**Point defects in crystals that contain oxygen: maximum gap near the Fermi level and maximum atomic spin moment**

The table below lists 13 point defects in crystals that contain oxygen. For each crystal it gives the maximum gap near the Fermi level and maximum atomic spin moment. All values were calculated with PBEsol in SIESTA.

| crystal | crystal structure | defect | max. gap near the Fermi level (eV) | max. spin moment of an atom (μB) |
|---|---|---|---|---|
| LaTaO4 | Cmc2_1 | Hf-doped, cell of 24 atoms | 3.46 | 0.098 |
| ScAlO3 | R3c | Hf-doped, cell of 40 atoms | 4.76 | 0.134 |
| ZrHfO4 | P2_1/m | 6.25% F | 3.62 | 0.163 |
| Na3BrO | Pm-3m | 14.3% S | 2.14 | 0.220 |
| SiO2 | C2/c | B-doped, cell of 24 atoms | 5.51 | 0.224 |
| NbAlO4 | Pnc2 | Si-doped, cell of 24 atoms | 2.64 | 0.249 |
| Hf2SiSnO8 | I-4m2 | Sb-doped, cell of 48 atoms | 2.32 | 0.260 |
| Ba2H3NO6 | P-62m | Ba vacancy, cell of 23 atoms | 2.88 | 0.262 |
| NbPO5 | P4/nmm | Hf-doped, cell of 28 atoms | 2.87 | 0.360 |
| MgGeO3 | C2/m | 16.7% In | 2.46 | 0.393 |
| Sr4PtO6 | R-3c | Rh-doped, cell of 44 atoms | 1.96 | 0.507 |
| Li3CrO4 | Pmn2_1 | Li-on-Cr antisite, cell of 32 atoms | 0.47 | 0.647 |
| La2SO2 | P-3m1 | 16.7% As, +3% biaxial strain in the (0001) plane | 1.94 | 0.648 |

- Now compare the maximum gap near the Fermi level with the maximum atomic spin moment. Crystals with a larger maximum gap near the Fermi level mostly have a smaller maximum atomic spin moment. This is a tendency, not a strict rule.
- Here is one exception. The maximum gap near the Fermi level of the Ba vacancy in Ba2H3NO6 is 2.88 eV, and that of Na3BrO with 14.3% S is 2.14 eV. So the Ba vacancy in Ba2H3NO6 has the larger maximum gap near the Fermi level. But the maximum atomic spin moment of the Ba vacancy in Ba2H3NO6 is larger: 0.262 μB, compared with 0.220 μB for Na3BrO with 14.3% S.
- Let us start with the maximum atomic spin moment. La2SO2 with 16.7% As has the largest maximum atomic spin moment in the table, at 0.648 μB. Hf-doped LaTaO4 has the smallest, at 0.098 μB.